Crystals of space group Cmmm: density, formation energy, net spin moment per atom and mean nearest-neighbour distance

We start from a table of 6 crystals of space group Cmmm. For each one it gives the density, formation energy, net spin moment per atom and mean nearest-neighbour distance, as calculated with PBEsol in the unnamed plane-wave code.

```
crystal      density (g/cm³)  formation energy (eV/atom)  net moment per atom (μB)  mean nearest-neighbour distance (Å)
Fe4Co3Pt                10.6                        0.00                     2.016                                 2.44
FeCoPt2                 15.9                       -0.13                     1.387                                 2.63
Mn3Co2NiPb6             11.7                        0.28                     0.529                                 2.68
V3CrO8                   4.8                       -2.33                     0.413                                 1.89
Ti2VWO8                  6.0                       -2.66                     0.222                                 1.93
Zr2HfVN4                 8.8                       -1.66                     0.130                                 2.22
```

If we order the crystals by formation energy, the net spin moment per atom mostly increases along the list as well. A case that runs against it is Mn3Co2NiPb6, whose formation energy of 0.28 eV/atom exceeds the 0.00 eV/atom of Fe4Co3Pt, while its net spin moment per atom of 0.529 μB is smaller than the value for Fe4Co3Pt, 2.016 μB. Looking down the net spin moment per atom column, the largest value belongs to Fe4Co3Pt (2.016 μB) and the smallest to Zr2HfVN4 (0.130 μB).